Using VASP, the maximum atomic spin moment and maximum gap near the Fermi level of 9 point defects in crystals that contain oxygen were calculated with B3LYP. The results are tabulated below. Before these calculations, the structures were relaxed with PBE.

| crystal | crystal structure | defect | max. spin moment of an atom (μB) | max. gap near the Fermi level (eV) |
|---|---|---|---|---|
| MgRh2O4 | spinel | Au-doped, cell of 56 atoms | 0.19 | 1.6 |
| Ba2SrTi3O9 | P3m1 | Bi-doped, cell of 30 atoms | 0.19 | 1.8 |
| SiO2 | P3_121 | 16.7% B | 0.24 | 6.2 |
| LuYTa2O8 | P2 | Li interstitial, cell of 25 atoms | 0.52 | 5.0 |
| WMoO6 | P4mm | 16.7% N | 0.52 | 0.3 |
| CsBe2BO3F2 | R32 | B vacancy, cell of 35 atoms | 0.78 | 4.5 |
| BaSrTi2O6 | R3m | Ti vacancy (site 1 of 2), cell of 29 atoms | 0.84 | 2.0 |
| SiGeO4 | Cmmm | Fe-doped, cell of 24 atoms | 1.82 | 2.2 |
| Mn3Cd2O8 | P6_3mc | Cd vacancy (6-fold site), cell of 25 atoms | 2.94 | 1.5 |

In these data, the maximum gap near the Fermi level gives no clear indication of the maximum atomic spin moment.